Table of change in volume per atom and distance to the site's neighbours for point defects in crystals that contain germanium

Calculated values of change in volume per atom and distance to the site's neighbours are given for 7 point defects in crystals that contain germanium. All calculations were carried out in the unnamed plane-wave code at the PBEsol level.

```
crystal	crystal structure	defect	change in volume (%)	mean distance to neighbours (Å)
Sr2GeO4	Ama2	Ba-doped, cell of 28 atoms	1.924	2.5125
Si9Ge	Cm	5.56% B	-4.696	2.0490
GeS2	Fdd2	Br-doped, cell of 36 atoms	-5.878	2.7020
ZnGeN2	Pna2_1	B-doped, cell of 32 atoms	-3.684	1.6171
Ge3N4	I-43d	12.5% C	2.102	1.8983
Ga4GeO8	C2/m	12.5% S	8.855	2.2976
ZnCu2GeSe4	I-42m	P-doped, cell of 32 atoms	-1.031	2.2601
```

The largest change in volume per atom in the table is found for Ga4GeO8 with 12.5% S (8.855 %), the smallest for Br-doped GeS2 (-5.878 %). From these values, no systematic dependence of the distance to the site's neighbours on the change in volume per atom can be identified.